### Young's modulus, density, elastic constant C44 and band gap in crystals that contain calcium

For 18 crystals that contain calcium, Young's modulus, density, elastic constant C44 and band gap were calculated with r2SCAN, using VASP. The results are collected below.

```
crystal,structure,Young's modulus (GPa),density (g/cm³),C44 (GPa),band gap (eV)
CaAl2,cubic Laves,111,2.45,47.1,0.00
CaSi2,P4_132,66,2.49,41.2,0.00
CaSi2,P4_332,70,2.49,42.3,0.00
Ca4P2O,I4/mmm,117,2.60,43.5,1.62
CaMgFeH6,F-43m,122,2.81,41.6,2.17
Ca3GeN,Pm-3m,101,3.10,45.2,0.00
Ca3AsBr3,Pm-3m,63,3.47,19.1,2.01
Ca6SiBiN2,Fm-3m,112,3.70,47.3,0.00
Ca2InAgSe4,I-42m,18,4.05,6.5,1.69
SrCaTe2,P4/mmm,59,4.50,17.9,2.06
CaAs2O6,P-31m,190,4.57,56.1,4.40
CaTeO4,I4_1/a,107,4.86,33.7,2.93
BaCaZr2O6,P4/mmm,220,5.26,60.5,3.80
Ca4Bi2O,I4/mmm,83,5.31,28.4,1.20
CaNi2,cubic Laves,114,5.79,49.9,0.00
CaIn3,Cu3Au type,59,6.19,26.2,0.00
CaHgO2,R-3m,45,6.48,2.1,2.64
CaPd2,cubic Laves,106,7.42,49.0,0.00
```

In general, the elastic constant C44 increases with the Young's modulus, though not in every case. The trend does not always hold. CaMgFeH6 has a higher Young's modulus than CaPd2 (122 GPa against 106 GPa), yet its elastic constant C44 is lower: 41.6 GPa compared with 49.0 GPa. The highest elastic constant C44 belongs to BaCaZr2O6 with 60.5 GPa, the lowest elastic constant C44 to CaHgO2 with 2.1 GPa.

These results do not establish that all of the crystals can be synthesized, and some exist only as calculated structures.